Elastic constant C13, formation energy and elastic constant C44 for crystals that contain oxygen

Listed are 7 crystals that contain oxygen with their elastic constant C13, formation energy and elastic constant C44, all computed at the MACE-MPA-0+D3(BJ) level in MACE 0.3.16.

| crystal | C13 (GPa) | formation energy (eV/atom) | C44 (GPa) |
|---|---|---|---|
| PaYO4 (I4_1/amd) | 110.0 | -3.9633 | 54 |
| HfO2 (P4_2/nmc) | 49.1 | -3.7658 | 11 |
| SiO2 (R32) | 60.0 | -2.9493 | 42 |
| ScGa2InO6 (P-3m1) | 124.3 | -2.4342 | 98 |
| Al2CdSiO6 (P-3m1) | 59.1 | -2.4081 | 41 |
| BaSrSeO (P4/mmm) | 14.7 | -2.2071 | 21 |
| Ga2InBiO6 (R3) | 82.8 | -1.8125 | 57 |

In this table, the elastic constant C13 does not follow the formation energy in any clear way. Of these crystals, Ga2InBiO6 has the highest formation energy, at -1.8125 eV/atom, and PaYO4 the lowest formation energy, at -3.9633 eV/atom. The formation energy of ScGa2InO6 (-2.4342 eV/atom) nearly matches that of Al2CdSiO6 (-2.4081 eV/atom), while the elastic constant C13 differs clearly, 124.3 GPa against 59.1 GPa.